# Results for crystals that contain lithium, volume per atom and transverse speed of sound

What follows is a table of volume per atom and transverse speed of sound for 7 crystals that contain lithium, computed with PBEsol in ABINIT.

| crystal | structure | volume per atom (Å³) | transverse speed of sound (km/s) |
|---|---|---|---|
| Li4I3Cl | Pm-3m | 23.80 | 2.1 |
| LiF | wurtzite | 9.95 | 3.1 |
| Li2Te | antifluorite | 22.39 | 2.3 |
| LiH | rock salt | 7.88 | 7.3 |
| Li2O | antifluorite | 8.06 | 5.9 |
| LiAl | Fd-3m | 15.76 | 4.4 |
| Li2MoGeO6 | R-3 | 9.47 | 4.7 |

There is a tendency for transverse speed of sound and volume per atom to move in opposite directions: where the transverse speed of sound is higher, the volume per atom is usually smaller. Against the tendency, LiAl and LiF stand the other way round in volume per atom: LiAl has the higher transverse speed of sound (4.4 km/s vs. 3.1 km/s), but a volume per atom of 15.76 Å³, which is larger than 9.95 Å³.